# Calculated defect formation energy and gap between filled and empty levels across tungsten vacancies

Covered here: 6 tungsten vacancies, each with its defect formation energy and gap between filled and empty levels as calculated by r2SCAN in VASP.

| crystal | crystal structure | defect | defect formation energy (eV) | gap between filled and empty levels (eV) |
|---|---|---|---|---|
| WMo2Si6 | C222 | W vacancy, cell of 35 atoms | 2.72 | 0.000 |
| TiWN2 | Pmm2 | W vacancy, cell of 31 atoms | 2.14 | 0.000 |
| W2MoSi6 | C222 | W vacancy, cell of 35 atoms | 2.48 | 0.000 |
| W2MoSeS5 | – | W vacancy (next to 5 S and 1 Se), sheet, cell of 26 atoms | 6.68 | 0.174 |
| WSeS | – | W vacancy, sheet, cell of 35 atoms | 5.94 | 0.282 |
| CaWO4 | I4_1/a | W vacancy, cell of 23 atoms | 13.58 | 0.920 |

Values of defect formation energy range from 2.14 eV for the W vacancy in TiWN2 up to 13.58 eV for the W vacancy in CaWO4. As a rule, though not always, the entries with a higher defect formation energy also show a larger gap between filled and empty levels. For the W vacancy in W2MoSeS5 (defect formation energy 6.68 eV, gap between filled and empty levels 0.174 eV) and the W vacancy in WSeS (defect formation energy 5.94 eV, gap between filled and empty levels 0.282 eV), the tendency fails: the higher defect formation energy belongs to the W vacancy in W2MoSeS5, yet its gap between filled and empty levels is smaller.